Crystals of four elements: mean nearest-neighbour distance and elastic constant C33 from calculation

For 8 crystals of four elements, the mean nearest-neighbour distance and elastic constant C33 were computed with PET-OMat-S in UPET, and the results appear in the table.

| crystal | mean nearest-neighbour distance (Å) | C33 (GPa) |
|---|---|---|
| Ca10As5Br4Cl (R-3m) | 2.98 | 47.1 |
| Al7Sb2As2P3 (R3m) | 2.46 | 134.2 |
| AlGeAsSe (P4/mmm) | 2.71 | 150.9 |
| MnCoNiPt (P4/mmm) | 2.54 | 213.0 |
| Ti4MoAs4C (P3m1) | 2.49 | 268.9 |
| HfNbCrN3 (I4mm) | 2.09 | 374.2 |
| Si3GePbC5 (R3m) | 1.93 | 406.7 |
| Hf2NbMoC4 (R3m) | 2.25 | 475.8 |

The elastic constant C33 and the mean nearest-neighbour distance tended to move in opposite directions in this table. The tendency did not hold for MnCoNiPt and Al7Sb2As2P3. Although MnCoNiPt had the higher elastic constant C33, 213.0 GPa against 134.2 GPa, its mean nearest-neighbour distance was larger (2.54 Å against 2.46 Å). Among these crystals, Ca10As5Br4Cl had the largest mean nearest-neighbour distance, at 2.98 Å, and Si3GePbC5 the smallest, at 1.93 Å.